Debye temperature, birefringence, longitudinal speed of sound and Young's modulus of crystals that contain beryllium: calculated values

The following table holds the Debye temperature, birefringence, longitudinal speed of sound and Young's modulus of 17 crystals that contain beryllium. The values come from calculations in the unnamed plane-wave code with PBEsol.

```
crystal             elastic Debye temperature (K)  birefringence, extraordinary less ordinary index  longitudinal speed of sound (km/s)  Young's modulus (GPa)
Na2BeSnS4 (I-4)                               248                                            0.0165                               4.288                  33.15
Mg4BeSe5 (I-4)                                273                                            0.0029                               4.754                  51.43
BeTeO4 (I-4)                                  286                                            0.0543                               3.466                  40.72
Zn4BeSe5 (I-4)                                300                                            0.0034                               4.611                  84.45
Zn3BeSeS3 (R3m)                               376                                            0.0048                               5.528                  98.73
BeSeO4 (I-4)                                  398                                            0.0277                               4.509                  61.31
Zn3Be2SeS4 (R3m)                              403                                            0.0296                               5.811                 101.70
Zn3BeS4 (P-43m)                               409                                            0.0000                               5.937                 103.88
Be2InCuS4 (I-42m)                             416                                            0.0543                               6.005                 105.75
Zn3Be2SeS4 (I-4m2)                            417                                            0.0174                               5.922                 108.51
Be4CdSe2S3 (R3m)                              427                                            0.0848                               5.904                 109.37
Be2GaCuS4 (I-42m)                             487                                            0.0231                               6.657                 126.33
Be2AlCuS4 (I-42m)                             525                                            0.0201                               7.217                 124.98
BeGeN2 (I-42d)                                851                                            0.0178                               8.939                 351.77
BeAl2SiN4 (I-42m)                            1014                                            0.0002                              11.004                 336.59
Be4SO3 (P-43m)                               1024                                            0.0000                              10.643                 278.65
MgBe7C4 (P-43m)                              1283                                            0.0000                              12.292                 346.40
```

Across the table, the Young's modulus mostly increases with the Debye temperature. Compared with BeGeN2, Be4SO3 has a higher Debye temperature (1024 K against 851 K) but a Young's modulus that is lower (278.65 GPa against 351.77 GPa). This pair runs against the tendency.